Calculated distance to the site's neighbours, substitution energy and change in volume per atom for point defects in crystals that contain magnesium

For 10 point defects in crystals that contain magnesium, we calculated the distance to the site's neighbours, substitution energy and change in volume per atom with PET-OMat-S in UPET, and the results are collected below.

\begin{tabular}{lrrrrr}
\hline
crystal & crystal structure & defect & mean distance to neighbours (Å) & substitution energy (eV) & change in volume (\%) \\
\hline
Mg2GeO4 & spinel & Ga-doped, cell of 56 atoms & 1.8985 & 1.5 & 0.7 \\
MgGa2SiN4 & I-42m & In-doped, cell of 40 atoms & 2.1387 & 1.4 & 1.7 \\
Mg3ZnO4 & Pm-3m & Ag-doped, cell of 32 atoms & 2.2694 & 3.5 & 2.4 \\
MgZnO2 & Pmmm & Au-doped, cell of 48 atoms & 2.3020 & 7.4 & 2.3 \\
Mg3SeS2 & P3m1 & As-doped, cell of 24 atoms & 2.5863 & 3.2 & 2.2 \\
MgTaZnRe & F-43m & Mo-doped, cell of 32 atoms & 2.7955 & 0.6 & 0.4 \\
MgCu4Sn & F-43m & Pb-doped, cell of 24 atoms & 2.9971 & 0.6 & 1.1 \\
LaMg3 & Fm-3m & Zr-doped, cell of 32 atoms & 3.0650 & 1.0 & -1.9 \\
BaMg2Bi2 & P-3m1 & K-doped, cell of 30 atoms & 3.6078 & 1.4 & -0.2 \\
BaMg2 & P6\_3/mmc & Sr-doped, cell of 36 atoms & 3.8817 & 0.0 & -0.7 \\
\hline
\end{tabular}

In this set, Ga-doped Mg2GeO4 has the smallest distance to the site's neighbours, at 1.8985 Å, and Sr-doped BaMg2 the largest distance to the site's neighbours, at 3.8817 Å. A larger distance to the site's neighbours tends to go with a smaller change in volume per atom, although not in every case. Comparing Au-doped MgZnO2 and Ga-doped Mg2GeO4 shows an exception. The distance to the site's neighbours is larger for Au-doped MgZnO2 (2.3020 Å) than for Ga-doped Mg2GeO4 (1.8985 Å). The change in volume per atom, however, is larger for Au-doped MgZnO2 (2.3 %) than for Ga-doped Mg2GeO4 (0.7 %).